This table collects the calculated elastic constant C13 and volume per atom of 13 crystals of space group P3m1 that contain sulfur. All values come from PBE calculations carried out in the unnamed code.

```
crystal     C13 (GPa)  volume per atom (Å³)
Hg3TeS2            29                30.034
ZnSnSeS             4                29.306
Cd2SeS             34                27.848
Cd3HgSeS3          34                27.139
Zn3Cd3Se5S         33                25.973
Zn2Cd2SeS3         37                23.851
MgZnSeS            35                23.391
Zn3CdSe2S2         35                23.235
Zn2CdHgS4          39                23.181
Zn3TeS2            32                23.125
CdZnS2             39                23.015
MgZn2S3            38                21.124
ZnCuS2             48                18.929
```

The largest volume per atom in the table belongs to Hg3TeS2, at 30.034 Å³, and the smallest to ZnCuS2, at 18.929 Å³. Where the volume per atom is larger, the elastic constant C13 is generally lower. Zn2Cd2SeS3 is an exception: its volume per atom is larger than that of Zn3TeS2 (23.851 Å³ against 23.125 Å³), yet its elastic constant C13 is higher (37 GPa against 32 GPa). Averaged over the 10 crystals that contain zinc, the volume per atom is 23.513 Å³. For the others the mean is 28.340 Å³.